CP2K calculations with PBE give the change in volume per atom and distance to the site's neighbours listed here for 15 point defects in crystals that contain tin.

```
crystal   crystal structure                                                             defect  change in volume (%)  mean distance to neighbours (Å)
SnTe                 I4/mmm  Pb-doped, +1% biaxial strain in the (001) plane, cell of 32 atoms                 0.179                             3.22
SnC             zinc blende                                                            6.25% N                 0.232                             2.25
SnPbTeS                 R3m                                         In-doped, cell of 28 atoms                -2.627                             3.00
SnPb3S4              P4/mmm                                                           12.5% Bi                 3.777                             3.09
Sn3N4                  P31c                                          C-doped, cell of 28 atoms                 0.598                             2.13
SrCaSn                 Pnma                                                              25% Y                -4.255                             3.68
Si2Ge5Sn               P3m1                                         Sb-doped, cell of 32 atoms                 0.428                             2.65
ZnSnTe2                  Pm                                                             25% Ag                -6.705                             3.38
Ge5Sn3                 P3m1                                                              20% P                -1.632                             2.52
Si5SnC6                P3m1                                                            16.7% N                -0.714                             1.90
ZnSnAs2                 R3m                                                           12.5% Se                 1.932                             2.64
Si3Ge4Sn               Pmm2                                                           8.33% In                 1.979                             2.61
SiSn                   Pmma                                                             25% Ga                 1.629                             2.56
SnAs              rock salt                                                            3.7% Sb                 0.886                             3.03
ZnSnAsP                Pmm2                                                             25% Si                -0.654                             2.51
```

Distance to the site's neighbours ranges from 1.90 Å for Si5SnC6 with 16.7% N to 3.68 Å for SrCaSn with 25% Y. The change in volume per atom does not follow the distance to the site's neighbours in any clear way here. Mean distance to the site's neighbours: 3.20 Å for the 3 crystals that contain tellurium, 2.63 Å for the rest.